Below are surface energy, minimum direct gap and mean nearest-neighbour distance of 21 films with (110) faces, calculated with PBE using Quantum ESPRESSO.

```
crystal        crystal structure    film  surface energy (J/m²)  minimum direct gap (eV)  mean nearest-neighbour distance (Å)
Sc2Si2O7(110)               C2/m  10.3 Å                  0.809                      4.2                                 1.72
TiSiO4(110)               I4_1md   6.6 Å                  0.586                      2.1                                 1.77
Cd2As2O7(110)               C2/m   5.6 Å                  0.457                      2.0                                 1.82
Ca3BN3(110)               P4/mmm   5.1 Å                  0.579                      0.9                                 1.88
Al2InN3(110)              Cmc2_1   4.9 Å                  1.839                      0.9                                 1.89
BP(110)              zinc blende  11.3 Å                  1.963                      1.1                                 1.94
ScAlN2(110)               P4/mmm   4.3 Å                  1.026                      1.0                                 2.05
MgO(110)               rock salt  16.5 Å                  2.139                      2.1                                 2.09
SiS2(110)                  I-42d  14.0 Å                  0.558                      2.5                                 2.11
LaSO(110)                   Cmce  10.9 Å                  0.817                      1.9                                 2.23
CuInS2(110)                I-42d   7.9 Å                  0.394                      0.7                                 2.32
AlP(110)             zinc blende   9.7 Å                  0.905                      1.3                                 2.36
Ga2AsP(110)               Pmc2_1  10.3 Å                  0.539                      1.3                                 2.38
CuBr(110)            zinc blende   6.1 Å                 -0.051                      1.4                                 2.38
SnS2(110)                  Fd-3m   5.3 Å                  0.281                      1.2                                 2.50
CdSe(110)            zinc blende  11.0 Å                  0.272                      1.2                                 2.64
InAs(110)            zinc blende  10.9 Å                  0.452                      0.6                                 2.66
CsKSnCl6(110)              F-43m   3.7 Å                  0.088                      2.9                                 2.68
InSb(110)            zinc blende   4.7 Å                  0.293                      1.3                                 2.83
HgTe(110)            zinc blende  11.8 Å                  0.117                      0.3                                 2.84
Na2Se(110)          antifluorite  14.5 Å                  0.333                      2.0                                 2.92
```

Where the mean nearest-neighbour distance is larger, the surface energy is mostly lower. Compare AlP(110) and Cd2As2O7(110): the mean nearest-neighbour distance of AlP(110) is larger (2.36 Å against 1.82 Å), while its surface energy is higher (0.905 J/m² against 0.457 J/m²). Similar mean nearest-neighbour distance does not mean similar surface energy: MgO(110) and SiS2(110) have 2.09 Å and 2.11 Å, but 2.139 J/m² and 0.558 J/m².